Calculated minimum optical phonon frequency and formation energy of crystals that contain sulfur

The minimum optical phonon frequency and formation energy given here for 9 crystals that contain sulfur are calculated values (PET-MAD-S 1.6, UPET 0.3.1).

\begin{tabular}{lrrr}
\hline
crystal & structure & min. optical phonon at Γ (cm⁻¹) & formation energy (eV/atom) \\
\hline
MgPb2SeS2 & P3m1 & 44.1 & -0.96 \\
B2CS & R3m & 283.2 & -0.20 \\
Mg2GaAgS4 & I-42m & 60.1 & -1.17 \\
Zn5TeSe2S2 & I4mm & -39.3 & -0.58 \\
Cd3TeS2 & P-3m1 & 52.9 & -0.60 \\
Ge2SnTe2S & Cm & 57.2 & -0.15 \\
AlAgSeS & I2\_12\_12\_1 & 13.3 & -0.83 \\
In4Se3S3 & R32 & 53.3 & -0.69 \\
Ba2SrS3 & Immm & 79.9 & -2.48 \\
\hline
\end{tabular}

The minimum optical phonon frequency and the formation energy show no systematic relation here. A mean minimum optical phonon frequency of 17.9 cm⁻¹ is found for the 4 crystals that contain selenium, and one of 106.7 cm⁻¹ for the rest.

In this table, a negative frequency represents an imaginary frequency, which shows that the structure is not stable in this configuration. It cannot be concluded from these calculations that all of the crystals can be made. Some have not been realized outside computation.